Here 8 crystals of space group Pm are listed with densities of states near the Fermi level. These values were calculated in GPAW with LDA. These calculations start from structures relaxed with PBE+D3(BJ). Mean atomic masses come from the chemical formula alone.

| crystal | DOS within 0.2 eV of the Fermi level (states/eV per atom) | mean atomic mass (u) |
|---|---|---|
| LuTaSe2S2 | 0.14 | 96.33 |
| NbWS4 | 0.45 | 67.50 |
| HfTaSe2S2 | 0.35 | 96.92 |
| NbWSe2S2 | 0.41 | 83.13 |
| Hf2Te3S3 | 0.17 | 104.50 |
| TiSnSe2S2 | 0.24 | 64.77 |
| TaPtTe2Se2 | 0.59 | 131.53 |
| ReMoS4 | 0.47 | 68.40 |

The density of states near the Fermi level ranges from 0.14 states/eV per atom for LuTaSe2S2 to 0.59 states/eV per atom for TaPtTe2Se2. In this table the mean atomic mass and the density of states near the Fermi level show no clear relation. A calculated crystal need not be one that can be made. Several of these exist only on paper.